This table reports calculated maximum atomic spin moment, distance to the site's neighbours and change in volume per atom for 9 point defects in crystals that contain tungsten. All values come from rev-vdW-DF2 calculations performed in VASP 6.6.1.

```
crystal     crystal structure                      defect  max. spin moment of an atom (μB)  mean distance to neighbours (Å)  change in volume (%)
WMoSe4                  P-6m2  Fe-doped, cell of 24 atoms                             1.881                           2.4670                 -0.36
W4Te7Se                    Pm  Fe-doped, cell of 24 atoms                             1.921                           2.6121                 -0.06
W2Se3S                   P3m1                    12.5% Fe                             1.827                           2.4627                 -0.40
PtWTeS3                  P3m1  Fe-doped, cell of 24 atoms                             1.660                           2.5145                 -1.27
WMoSe2S2                P-6m2                      25% Fe                             1.801                           2.3575                 -0.60
WMoTe2Se2               P-6m2  Fe-doped, cell of 24 atoms                             2.017                           2.5044                 -0.24
WMo3Te6Se2               Pmm2  Fe-doped, cell of 24 atoms                             1.840                           2.6459                 -0.68
VWSe2S2                  P3m1   P-doped, cell of 24 atoms                             0.705                           2.4206                 -0.64
VWS4                    P-6m2  Fe-doped, cell of 24 atoms                             0.001                           2.2953                 -1.29
```

The maximum atomic spin moment ranges from 0.001 μB for Fe-doped VWS4 to 2.017 μB for Fe-doped WMoTe2Se2. On the whole, a larger change in volume per atom is accompanied by a larger maximum atomic spin moment. One departure from the trend concerns WMoSe2S2 with 25% Fe and Fe-doped WMo3Te6Se2. With -0.60 % against -0.68 %, WMoSe2S2 with 25% Fe has the larger change in volume per atom, but its maximum atomic spin moment (1.801 μB) is smaller than that of Fe-doped WMo3Te6Se2 (1.840 μB). Fe-doped PtWTeS3 and Fe-doped VWS4 have nearly the same change in volume per atom (-1.27 % and -1.29 %), yet their maximum atomic spin moment values differ clearly, at 1.660 μB against 0.001 μB.